# Calculated density, Poisson's ratio and transverse speed of sound of crystals that contain platinum

This table holds calculated density, Poisson's ratio and transverse speed of sound for 12 crystals that contain platinum. The calculations used MACE-MPA-0 and were run in MACE.

| crystal | structure | density (g/cm³) | Poisson's ratio | transverse speed of sound (km/s) |
|---|---|---|---|---|
| MnCo2Ni4PtB8 | Cm | 8.6 | 0.3388 | 3.188 |
| Co2Ni9Pt | P4/mmm | 10.2 | 0.2997 | 3.170 |
| Ni2PtRuSi4 | Pm | 8.1 | 0.3176 | 3.012 |
| CoPtSi2 | Pmc2_1 | 9.6 | 0.3029 | 2.977 |
| Nb3Pt | Pm-3n | 11.2 | 0.3037 | 2.844 |
| MnFe2Ni2Pt3 | Pmmm | 13.4 | 0.2909 | 2.585 |
| Fe2NiPt | P2/m | 11.8 | 0.3417 | 2.455 |
| MnFePt | Fmm2 | 12.3 | 0.2643 | 2.392 |
| FeCo2Pt | Pmm2 | 12.1 | 0.3421 | 2.368 |
| PtAs2 | C2/c | 9.3 | 0.3007 | 2.362 |
| ScPt3 | Cu3Au type | 16.1 | 0.3111 | 2.277 |
| Hf4AlGaPt2 | Pmmm | 13.6 | 0.3465 | 1.875 |

The density ranges from 8.1 g/cm³ for Ni2PtRuSi4 to 16.1 g/cm³ for ScPt3. The transverse speed of sound and the density tend to move in opposite directions in this table. An exception: MnFe2Ni2Pt3 has a higher transverse speed of sound than PtAs2 (2.585 km/s against 2.362 km/s), yet its density of 13.4 g/cm³ is higher than the 9.3 g/cm³ of PtAs2.